**Distance to the site's neighbours and substitution energy across point defects in crystals that contain phosphorus**

This section reports the distance to the site's neighbours and substitution energy of 14 point defects in crystals that contain phosphorus. The values were computed at the PBEsol level using Quantum ESPRESSO.

```
crystal     crystal structure                      defect  mean distance to neighbours (Å)  substitution energy (eV)
LaRu2P2                I4/mmm  Co-doped, cell of 25 atoms                            2.254                      0.26
GaBP2                    P3m1  Ge-doped, cell of 36 atoms                            2.282                      1.11
CaCuP                P6_3/mmc  Ge-doped, cell of 24 atoms                            2.357                      1.31
LaRu4P12                 Im-3  Ir-doped, cell of 34 atoms                            2.365                     -0.85
CdGeP2                    R3m  Al-doped, cell of 28 atoms                            2.433                     -1.05
Al3Ga3PN5                P3m1  Pb-doped, cell of 36 atoms                            2.435                      4.73
Y4ZnP4O                 P-43m  Cl-doped, cell of 40 atoms                            2.506                      4.25
AlGa2As2P               I-4m2  Hg-doped, cell of 30 atoms                            2.575                      1.94
TaNb5As3P3                 C2  Se-doped, cell of 36 atoms                            2.594                      0.47
Hf3Ru3As2P                P-6  Pb-doped, cell of 27 atoms                            2.737                      2.72
Sc2PCl3                P4/mmm  Pb-doped, cell of 24 atoms                            2.747                      4.35
Y2PCl3                 P4/mmm  Ge-doped, cell of 24 atoms                            2.880                      1.35
LaP                 rock salt  Ca-doped, cell of 32 atoms                            3.004                      1.55
TlPF6                    R-3m   K-doped, cell of 32 atoms                            3.050                     -2.45
```

The distance to the site's neighbours ranges from 2.254 Å for Co-doped LaRu2P2 to 3.050 Å for K-doped TlPF6. In this table, the distance to the site's neighbours and the substitution energy show no clear relation. The distance to the site's neighbours hardly separates Al-doped CdGeP2 (2.433 Å) from Pb-doped Al3Ga3PN5 (2.435 Å). The substitution energy does, with -1.05 eV against 4.73 eV. All defects are taken as neutral. The energies are given for atoms exchanged with the pure elements.